The table covers 6 films with (001) faces that contain silicon. Its columns give the band gap and electron affinity, as calculated with PBE in GPAW 26.7.0.

| crystal | crystal structure | film | band gap (eV) | electron affinity (eV) |
|---|---|---|---|---|
| Si2Ge(001) | C2/m | 3.8 Å, H-capped | 1.94 | 3.05 |
| Si3Ge(001) | C2/m | 20.0 Å, H-capped | 0.78 | 3.82 |
| Si(001) | Cmcm | 12.8 Å, H-capped | 0.57 | 3.87 |
| Al4SiO8(001) | C2/m | 7.4 Å | 2.38 | 4.14 |
| Si5S2O8(001) | – | 9 Å, S at the surface | 2.85 | 4.22 |
| SiO2(001) | – | 9 Å, O at the surface | 3.58 | 4.57 |

- The band gap ranges from 0.57 eV for Si(001) to 3.58 eV for SiO2(001).
- The table shows a tendency. The larger the electron affinity, the larger the band gap, in most cases.
- The tendency does not hold for Si(001) and Si2Ge(001). The electron affinity of Si(001) is larger: 3.87 eV against 3.05 eV. But its band gap is smaller: 0.57 eV against 1.94 eV.
- The table holds 3 crystals that contain oxygen. The mean band gap is 2.94 eV for these and 1.10 eV for the rest.